### Densities of states near the Fermi level across a set of crystals of space group P6_3/mmc

The table below lists the calculated densities of states near the Fermi level of 13 crystals of space group P6_3/mmc, obtained with WC in FLEUR. The structures used here come from a prior relaxation with PBE. Note on the columns: the mean atomic mass is derived from the formula, not from the calculations.

| crystal | mean atomic mass (u) | DOS within 0.2 eV of the Fermi level (states/eV per atom) |
|---|---|---|
| Pd | 106 | 2.249 |
| La | 139 | 1.667 |
| FeGe | 64 | 1.069 |
| Rh3W | 123 | 0.769 |
| VC | 31 | 0.688 |
| NbC | 52 | 0.468 |
| TaC | 96 | 0.433 |
| MoN | 55 | 0.395 |
| GaC | 41 | 0.393 |
| Hf2PbC | 144 | 0.382 |
| Ag | 108 | 0.280 |
| Hf2InC | 121 | 0.248 |
| Sn | 119 | 0.068 |

The density of states near the Fermi level does not follow the mean atomic mass in any clear way across this set. With a mean atomic mass of 106 u for Pd and 108 u for Ag, the two are almost alike in this respect, but their density of states near the Fermi level is quite different: 2.249 states/eV per atom against 0.280 states/eV per atom. Of all entries, Pd shows the highest density of states near the Fermi level, 2.249 states/eV per atom, and Sn the lowest, 0.068 states/eV per atom. For the series VC 0.688 states/eV per atom, NbC 0.468 states/eV per atom, TaC 0.433 states/eV per atom, where only one element changes down a group, the density of states near the Fermi level goes down at every step.